Calculations with r2SCAN+D3(BJ) in the unnamed code provided the density and effective hole mass of 11 crystals that contain hafnium, which are listed in the table below.

| crystal | density (g/cm³) | hole mass (mₑ) |
|---|---|---|
| Hf2AlPt2Sb (I-42d) | 12.245 | 0.53 |
| HfPtSe4 (P2/m) | 8.145 | 0.38 |
| Zr3HfSe12 (Cm) | 6.086 | 0.56 |
| HfGeO4 (Cmmm) | 8.011 | 1.71 |
| ZrHfTi2S8 (P-1) | 4.129 | 0.65 |
| Hf2SiGeO8 (I-4) | 8.140 | 1.48 |
| ZrHfSe6 (P-1) | 6.494 | 0.57 |
| HfSiS4 (I4_1/amd) | 4.500 | 0.96 |
| ZrHf2Se2S4 (Cm) | 5.769 | 0.31 |
| MgHfSi2O7 (C2) | 4.941 | 2.49 |
| ZrHf2TiO8 (R3m) | 8.327 | 0.74 |

No clear trend connects the effective hole mass with the density among these crystals.